Calculated values of the band gaps follow for 6 crystals that contain tellurium. The method is HSE06, and the program is VASP. The crystal structures had been relaxed with r2SCAN beforehand. The column of mean atomic mass is derived from the formula and is not a result of the calculations.

```
crystal             mean atomic mass (u)  band gap (eV)
K3NaTe2O6 (P-3)                     41.0           4.81
MgZn5Te6 (Pmm2)                     93.1           2.33
Li2HgSiTe4 (I-42m)                  94.1           1.55
In2CuAgTe4 (I-4)                   113.9           0.93
NbSbTe4 (Imma)                     120.8           0.00
HgTe (zinc blende)                 164.1           0.00
```

The band gap tends to fall as the mean atomic mass rises.